This memo covers 14 crystals of space group R-3c. Their density, lattice parameter c, mean nearest-neighbour distance and minimum direct gap come from HSE06 calculations run in VASP 6.6.1 and are given in the table that follows.

```json
[
  {"crystal": "ScAlO3", "density (g/cm³)": 4.2, "c (Å)": 12.46, "mean nearest-neighbour distance (Å)": 1.9113, "minimum direct gap (eV)": 5.8},
  {"crystal": "AlBiO3", "density (g/cm³)": 8.8, "c (Å)": 12.91, "mean nearest-neighbour distance (Å)": 1.9992, "minimum direct gap (eV)": 3.7},
  {"crystal": "Al2O3", "density (g/cm³)": 4.0, "c (Å)": 12.98, "mean nearest-neighbour distance (Å)": 1.8543, "minimum direct gap (eV)": 8.2},
  {"crystal": "LaAlO3", "density (g/cm³)": 6.6, "c (Å)": 13.07, "mean nearest-neighbour distance (Å)": 2.0192, "minimum direct gap (eV)": 5.5},
  {"crystal": "Ga2O3", "density (g/cm³)": 6.4, "c (Å)": 13.46, "mean nearest-neighbour distance (Å)": 1.9258, "minimum direct gap (eV)": 4.8},
  {"crystal": "SrTiO3", "density (g/cm³)": 5.1, "c (Å)": 13.50, "mean nearest-neighbour distance (Å)": 2.0978, "minimum direct gap (eV)": 3.4},
  {"crystal": "SrSnO3", "density (g/cm³)": 6.4, "c (Å)": 13.91, "mean nearest-neighbour distance (Å)": 2.1475, "minimum direct gap (eV)": 3.7},
  {"crystal": "SrHfO3", "density (g/cm³)": 7.7, "c (Å)": 14.08, "mean nearest-neighbour distance (Å)": 2.1637, "minimum direct gap (eV)": 5.8},
  {"crystal": "SrZrO3", "density (g/cm³)": 5.4, "c (Å)": 14.18, "mean nearest-neighbour distance (Å)": 2.1786, "minimum direct gap (eV)": 5.4},
  {"crystal": "In2O3", "density (g/cm³)": 7.2, "c (Å)": 14.59, "mean nearest-neighbour distance (Å)": 2.1281, "minimum direct gap (eV)": 2.8},
  {"crystal": "LaAlS3", "density (g/cm³)": 4.3, "c (Å)": 15.44, "mean nearest-neighbour distance (Å)": 2.4830, "minimum direct gap (eV)": 2.2},
  {"crystal": "LaAlSe3", "density (g/cm³)": 5.6, "c (Å)": 16.08, "mean nearest-neighbour distance (Å)": 2.6199, "minimum direct gap (eV)": 1.3},
  {"crystal": "In2S3", "density (g/cm³)": 4.9, "c (Å)": 17.66, "mean nearest-neighbour distance (Å)": 2.5594, "minimum direct gap (eV)": 1.7},
  {"crystal": "TlPbBr3", "density (g/cm³)": 5.6, "c (Å)": 19.83, "mean nearest-neighbour distance (Å)": 3.0713, "minimum direct gap (eV)": 3.1}
]
```

Sorting by lattice parameter c and by minimum direct gap gives broadly opposite orders, since crystals with a larger lattice parameter c tend to have a smaller minimum direct gap. SrHfO3 and AlBiO3 go against this tendency. The lattice parameter c of SrHfO3 (14.08 Å) is larger than that of AlBiO3 (12.91 Å), yet its minimum direct gap (5.8 eV) is larger than the minimum direct gap of AlBiO3 (3.7 eV). Averaged over the 10 crystals that contain oxygen, the minimum direct gap is 4.9 eV, compared with 2.1 eV for the remaining crystals.